### Computed values of mean nearest-neighbour distance and band gap: crystals of space group Fdd2

This table contains calculated mean nearest-neighbour distance and band gap for 10 crystals of space group Fdd2. Method: r2SCAN. Program: unnamed code.

```
crystal,mean nearest-neighbour distance (Å),band gap (eV)
WMo3N4,2.151,0.00
WSiGe,2.624,0.00
Co4BC,1.884,0.00
PdPtSi4,2.394,0.00
Ba3P4,2.653,0.69
Ag2S3,2.237,1.24
Au2O3,1.978,1.30
NaBiS2,2.696,1.51
Bi2O3,2.147,2.46
RbPH2O4,1.443,6.03
```

No clear relation between mean nearest-neighbour distance and band gap is seen in this table. WMo3N4 and Bi2O3 have nearly the same mean nearest-neighbour distance (2.151 Å and 2.147 Å), but their band gap differs clearly: 0.00 eV and 2.46 eV. RbPH2O4 has the smallest mean nearest-neighbour distance in the table, at 1.443 Å. The largest mean nearest-neighbour distance, 2.696 Å, is found for NaBiS2.